This table collects calculated densities of states near the Fermi level for 8 crystals of three elements. The calculations were carried out in Quantum ESPRESSO 7.5 with rVV10. The geometries come from an earlier relaxation with PBEsol. The mean atomic mass in the table is not a calculated result, as it follows directly from the chemical formula.

```
crystal                    mean atomic mass (u)  DOS within 0.2 eV of the Fermi level (states/eV per atom)
SrCuH3 (cubic perovskite)                 30.84                                                       0.05
HfTiSi4 (F222)                            56.45                                                       0.34
Ga2BSb3 (P3m1)                            85.92                                                       0.05
Ru2SiGe (P4/mmm)                          75.71                                                       0.17
Hf2NbN3 (Immm)                            81.98                                                       0.31
NbWO5 (I4mm)                              50.96                                                       0.29
SrAuH3 (cubic perovskite)                 57.52                                                       0.14
LaIrSi3 (I4mm)                            83.08                                                       0.33
```

No clear trend links the mean atomic mass to the density of states near the Fermi level in this set of results. The 3 crystals that contain silicon have a mean density of states near the Fermi level of 0.28 states/eV per atom, whereas the others have a mean of 0.17 states/eV per atom.